The table listed the density, formation energy and mean nearest-neighbour distance of 10 crystals of three elements, calculated with SevenNet-0 in SevenNet.

```
crystal                    density (g/cm³)  formation energy (eV/atom)  mean nearest-neighbour distance (Å)
TiSi2O6 (C222)                       2.301                     −2.9070                               1.6502
HfSnO4 (Pnc2)                        8.053                     −2.6152                               2.0503
BaCuF3 (cubic perovskite)            5.546                     −2.5706                               2.3055
ZnSnO3 (R-3)                         6.467                     −1.5511                               2.0573
Li2PbO2 (C2/c)                       5.574                     −1.4495                               1.9278
NbV2Pt (Ama2)                       10.641                     −0.3466                               2.5153
ScZrCo4 (F-43m)                      7.580                     −0.3451                               2.5666
NiRuGe (P4/nmm)                      9.593                     −0.2530                               2.4012
Al4Sb3P (Amm2)                       3.814                     −0.2447                               2.5281
CuAgSn2 (P-3m1)                      7.880                     −0.0124                               2.7074
```

The mean nearest-neighbour distance ranged from 1.6502 Å for TiSi2O6 to 2.7074 Å for CuAgSn2. A larger mean nearest-neighbour distance mostly went together with a higher formation energy. An exception was BaCuF3: its mean nearest-neighbour distance of 2.3055 Å was larger than the 1.9278 Å of Li2PbO2, yet its formation energy, −2.5706 eV/atom, was lower than that of Li2PbO2, −1.4495 eV/atom.